For 8 crystals of four elements, we calculated the density, volume per atom and band gap with r2SCAN, using VASP, and collect the results here. The mean atomic mass is not a calculated result but follows from the formula.

| crystal | density (g/cm³) | mean atomic mass (u) | volume per atom (Å³) | band gap (eV) |
|---|---|---|---|---|
| NaMgBO3 (C2/c) | 2.99 | 18 | 9.8 | 4.656 |
| YSc3Al2N6 (P-3m1) | 4.59 | 30 | 10.9 | 0.545 |
| Zn4Sn4SbP7 (P1) | 4.73 | 67 | 23.6 | 0.716 |
| YAlIn2N4 (Pm) | 5.67 | 50 | 14.7 | 1.094 |
| Ge6Te3Se2S (C2/m) | 5.85 | 84 | 23.9 | 0.283 |
| Zr3CoNi2Si3 (P3m1) | 5.96 | 59 | 16.5 | 0.000 |
| ZnCdHgTe3 (P3m1) | 6.37 | 127 | 33.1 | 0.527 |
| Ti2Nb2C3N (I4/mmm) | 6.48 | 41 | 10.6 | 0.000 |

In this set, the volume per atom is largest for ZnCdHgTe3 (33.1 Å³) and smallest for NaMgBO3 (9.8 Å³). Broadly, a higher mean atomic mass goes with a larger volume per atom in this set. Ti2Nb2C3N runs against this trend: its mean atomic mass is higher than that of YSc3Al2N6 (41 u against 30 u), yet its volume per atom, at 10.6 Å³, is smaller than the 10.9 Å³ of YSc3Al2N6.